# Point defects in crystals that contain oxygen compared by maximum shift of a host atom and outward shift of the neighbours

The table lists maximum shift of a host atom and outward shift of the neighbours for 8 point defects in crystals that contain oxygen, calculated with PET-OMat-S in UPET 0.3.1.

| crystal | crystal structure | defect | max. shift of a host atom (Å) | mean outward shift of neighbours (Å) |
|---|---|---|---|---|
| LaYTa2O8 | P2 | Ta vacancy (site 1 of 2), cell of 23 atoms | 0.47 | 0.234 |
| Sc2GaInO6 | R3 | Sc vacancy (site 2 of 2), cell of 39 atoms | 0.40 | 0.229 |
| NbAlO4 | Pnc2 | Nb vacancy, cell of 47 atoms | 0.54 | 0.178 |
| Mg3Zn2O5 | R-3m | Mg vacancy (site 1 of 2), cell of 39 atoms | 0.16 | 0.131 |
| CoPt3O6 | Cmmm | Pt vacancy (4-fold site), cell of 29 atoms | 0.25 | 0.012 |
| WMoO6 | P4mm | Mo-on-W antisite, cell of 32 atoms | 0.04 | −0.019 |
| Li2ZrMoO6 | R3 | Mo-on-Zr antisite, cell of 40 atoms | 0.11 | −0.083 |
| Li4CrMoO8 | Amm2 | Cr-on-Li antisite (site 2 of 3), cell of 28 atoms | 0.23 | −0.086 |

No crystal in the table exceeds the Nb vacancy in NbAlO4 in maximum shift of a host atom (0.54 Å), and none falls below the Mo-on-W antisite in WMoO6 (0.04 Å). A larger outward shift of the neighbours generally goes with a larger maximum shift of a host atom here, though not in every case.

The tendency fails for the Mo-on-W antisite in WMoO6 compared with the Cr-on-Li antisite in Li4CrMoO8. Its outward shift of the neighbours is larger (−0.019 Å against −0.086 Å), but its maximum shift of a host atom is smaller (0.04 Å against 0.23 Å). Mean maximum shift of a host atom: 0.13 Å for the 3 crystals that contain molybdenum, 0.36 Å for the remaining ones.